Crystals that contain tungsten: mean nearest-neighbour distance and density

The table lists the mean nearest-neighbour distance and density of 16 crystals that contain tungsten, calculated with PBEsol in VASP 6.6.1. Mean atomic masses are given for reference. They follow from the chemical formulas and are not results of the calculations.

| crystal | structure | mean nearest-neighbour distance (Å) | mean atomic mass (u) | density (g/cm³) |
|---|---|---|---|---|
| Mg2WB6 | P6/mmm | 1.9696 | 33 | 6.0 |
| LiTiWO5 | Amm2 | 1.8755 | 40 | 5.7 |
| WSiGe2O8 | C2 | 1.7075 | 40 | 4.0 |
| V3WP4 | P-3m1 | 2.3756 | 58 | 7.2 |
| Hf2WSiO8 | R3m | 1.7777 | 58 | 3.8 |
| WMoSi4 | Pmmn | 2.5894 | 65 | 8.1 |
| Zr4HfWN6 | Pm | 2.2182 | 68 | 9.9 |
| CoWMoB2 | Cmmm | 2.1011 | 72 | 11.8 |
| WMoC2 | Pmm2 | 2.1851 | 76 | 12.3 |
| VW3CN3 | P3m1 | 2.1456 | 82 | 13.9 |
| Ta2W2MoN5 | P3m1 | 2.1804 | 90 | 14.5 |
| Ta2W3C2N3 | P3m1 | 2.1866 | 98 | 15.6 |
| Ta2WN3 | P-6m2 | 2.1999 | 98 | 15.5 |
| TiRu6W | P4/mmm | 2.6864 | 105 | 12.5 |
| Nb3Ir4WSi4 | Pm | 2.4650 | 112 | 12.9 |
| TaNbW2 | Pm | 2.7513 | 160 | 16.2 |

As a rule, the crystals with the larger mean nearest-neighbour distance are also those whose mean atomic mass is higher. The trend does not hold everywhere. Compared with VW3CN3, V3WP4 has a larger mean nearest-neighbour distance (2.3756 Å against 2.1456 Å), but its mean atomic mass is lower (58 u against 82 u). The same holds for WMoSi4 and Ta2W2MoN5: although WMoSi4 has a larger mean nearest-neighbour distance, 2.5894 Å compared with 2.1804 Å, its mean atomic mass (65 u) is lower than that of Ta2W2MoN5 (90 u). Of the crystals in the table, TaNbW2 has the largest mean nearest-neighbour distance at 2.7513 Å, and WSiGe2O8 has the smallest, at 1.7075 Å.